What follows is a table of effective hole mass and band gap for 7 crystals of space group C2/m, computed with LAK in VASP 6.6.1. The structures were not relaxed with the same method. That step had been done with r2SCAN beforehand.

\begin{tabular}{lrr}
\hline
crystal & hole mass (mₑ) & band gap (eV) \\
\hline
Al4GeO8 & 4.851 & 5.02 \\
HfTiO4 & 3.405 & 3.79 \\
HfSnPb2O6 & 1.088 & 3.05 \\
HfCd2SnO6 & 2.055 & 2.66 \\
LaTaPb2O6 & 0.915 & 2.48 \\
Nb8Ag2O21 & 2.654 & 2.11 \\
Mg3Te2S & 0.373 & 0.91 \\
\hline
\end{tabular}

Al4GeO8 has the largest effective hole mass in the table, at 4.851 mₑ. The smallest effective hole mass belongs to Mg3Te2S, at 0.373 mₑ. On the whole, the effective hole mass goes up with the band gap: where the band gap is larger, the effective hole mass is mostly larger too. An example that does not fit is HfSnPb2O6, whose band gap of 3.05 eV is larger than the 2.11 eV of Nb8Ag2O21, while its effective hole mass, at 1.088 mₑ, is smaller than the 2.654 mₑ of Nb8Ag2O21.